## Niobium-doped crystals: distance to the site's neighbours and change in volume per atom

We calculated the distance to the site's neighbours and change in volume per atom of 14 niobium-doped crystals. The method was SevenNet-0, and the program was SevenNet.

```
crystal    crystal structure                                                                defect  mean distance to neighbours (Å)  change in volume (%)
MoSi2                   Fmmm  Nb-doped, +0.75% biaxial strain in the (110) plane, cell of 27 atoms                             2.66                  1.03
Zr3GeO8                I-42m                                            Nb-doped, cell of 24 atoms                             2.19                 -1.25
Al5CuWMo              P4/mmm                                            Nb-doped, cell of 32 atoms                             2.76                  0.76
ZrV2             cubic Laves                                            Nb-doped, cell of 24 atoms                             3.04                 -1.24
VWN2                    Imm2                                            Nb-doped, cell of 32 atoms                             2.21                  1.57
Zr2Hf3N5                R-3m                                            Nb-doped, cell of 30 atoms                             2.34                 -0.57
MoSiGe                  I4mm                                            Nb-doped, cell of 27 atoms                             2.71                  1.09
Ni2SiO4               spinel                                            Nb-doped, cell of 28 atoms                             1.88                  4.76
ZrTiF6                 Fm-3m                                            Nb-doped, cell of 32 atoms                             2.10                 -1.03
TaWMoN3                   R3                                            Nb-doped, cell of 24 atoms                             2.25                  0.66
ZrO2                P4_2/nmc                                            Nb-doped, cell of 24 atoms                             1.98                 -0.95
TaCo4Mo                F-43m                                            Nb-doped, cell of 24 atoms                             2.80                  0.13
ZrHf2TiO8                I-4                                            Nb-doped, cell of 24 atoms                             2.18                  0.55
Ta2Si                 I4/mcm                                            Nb-doped, cell of 24 atoms                             3.04                  0.09
```

Of all crystals listed, Nb-doped Ni2SiO4 has the largest change in volume per atom (4.76 %). Nb-doped Zr3GeO8 has the smallest change in volume per atom (-1.25 %). No clear trend links the distance to the site's neighbours to the change in volume per atom here. Compare Nb-doped Zr3GeO8 and Nb-doped VWN2. Their distances to the site's neighbours are 2.19 Å and 2.21 Å, nearly equal. Their changes in volume per atom are -1.25 % and 1.57 %, clearly different. Of the crystals listed, 6 contain zirconium. These have a mean change in volume per atom of -0.75 %, compared with 1.26 % for the remainder.